Calculations with PBE+D3(BJ) in CP2K supplied the density, mean nearest-neighbour distance and formation energy shown here for 12 crystals that contain cadmium.

```
crystal    structure  density (g/cm³)  mean nearest-neighbour distance (Å)  formation energy (eV/atom)
Mg2Cd3O5       I-4m2              5.2                               2.1090                       -1.56
K2Cd2O3       P2_1/c              4.5                               2.3288                       -1.20
CdSnO2        P2_1/m              6.2                               2.1610                       -1.06
MgZn2CdS4         Cm              3.8                               2.3782                       -0.98
CdI2             R3m              5.6                               3.0167                       -0.96
ZnCdSe2         P3m1              5.4                               2.5156                       -0.59
BaCd2Sb2       P-3m1              6.3                               3.0195                       -0.52
SrCd2Sb2       P-3m1              6.1                               2.9824                       -0.48
Cd4Te2SeS         Pm              5.5                               2.6464                       -0.46
CaCd2Sb2       P-3m1              6.0                               2.9496                       -0.44
InCd2         I4/mmm              8.0                               2.9072                        0.05
Cd5Ge3H       I4/mcm              7.3                               2.4215                        0.23
```

Crystals with a higher density mostly have a higher formation energy as well, though not without exceptions. Consider CdSnO2 and Cd4Te2SeS. Although the density of CdSnO2 is higher (6.2 g/cm³ against 5.5 g/cm³), its formation energy is lower: -1.06 eV/atom against -0.46 eV/atom. Along the series CaCd2Sb2 6.0 g/cm³, SrCd2Sb2 6.1 g/cm³, BaCd2Sb2 6.3 g/cm³, only one element changes, moving down its group, and the density rises at each step. At 8.0 g/cm³, the density of InCd2 is the highest listed. MgZn2CdS4 sits at the other end with 3.8 g/cm³.